Worked example: density of states near the Fermi level and work function of films with (11-20) faces

The table below lists the density of states near the Fermi level and work function of 9 films with (11-20) faces, all calculated with LDA in SIESTA. The structures used here were relaxed beforehand with PBE.

| crystal | crystal structure | film | DOS within 0.2 eV of the Fermi level (states/eV per atom) | work function (eV) |
|---|---|---|---|---|
| Pd2Ir2SiGe(11-20) | P3m1 | 6.2 Å | 0.5 | 5.020 |
| IrRuSi4(11-20) | R-3m | 8.0 Å | 0.6 | 4.918 |
| InAgAu3(11-20) | P3m1 | 9.2 Å | 0.3 | 4.915 |
| CoNiSi2As2(11-20) | R3m | 8.2 Å | 0.4 | 4.757 |
| CuAuSn2(11-20) | P-3m1 | 4.3 Å | 0.5 | 4.550 |
| FePd(11-20) | R-3m | 5.4 Å | 0.9 | 4.537 |
| Ni(11-20) | – | 8 Å, Ni at the surface | 1.9 | 4.433 |
| Zr3NbC4(11-20) | R-3m | 8.2 Å | 0.3 | 3.445 |
| ZrHf3N4(11-20) | R-3m | 8.0 Å | 0.5 | 3.293 |

If we sort by work function, Pd2Ir2SiGe(11-20) comes out on top with 5.020 eV and ZrHf3N4(11-20) ends up last with 3.293 eV. In this set of crystals, knowing the work function tells us little about the density of states near the Fermi level. The mean work function is 4.898 eV for the 3 crystals that contain silicon and 4.196 eV for those that do not.